We calculated Young's modulus and formation energy for 16 crystals that contain aluminium with PET-OMAD-S, running UPET 0.3.1. The values follow.

| crystal | Young's modulus (GPa) | formation energy (eV/atom) |
|---|---|---|
| AlIn2BAs4 (Cm) | 85 | −0.02 |
| AlB2SbP2 (I-4m2) | 163 | −0.04 |
| Al4Ga3In3Sb10 (Pm) | 64 | −0.10 |
| AlIn3SbAs3 (Pmm2) | 67 | −0.19 |
| Al2GaSb2N (Imm2) | 93 | −0.20 |
| AlMo3 (Pm-3n) | 335 | −0.24 |
| AlGa2SbAs2 (Cm) | 85 | −0.26 |
| Zr6Al5Ga (C2/m) | 131 | −0.48 |
| Al4AsPS3 (P-6m2) | 49 | −0.49 |
| Al5InP6 (P31m) | 99 | −0.50 |
| AlGa2Ag3S6 (P31m) | 72 | −0.52 |
| AlGa3Te2S4 (Cm) | 47 | −0.64 |
| AlGaS3 (C2/m) | 106 | −0.88 |
| Li2AlInSe4 (I-4) | 39 | −0.95 |
| Y3Al2InN6 (P3m1) | 93 | −1.10 |
| Sc4AlN5 (I4/m) | 379 | −1.88 |

Young's modulus and formation energy show no clear relation in this table. At the ends of the formation energy range stand Sc4AlN5, with −1.88 eV/atom, and AlIn2BAs4, with −0.02 eV/atom.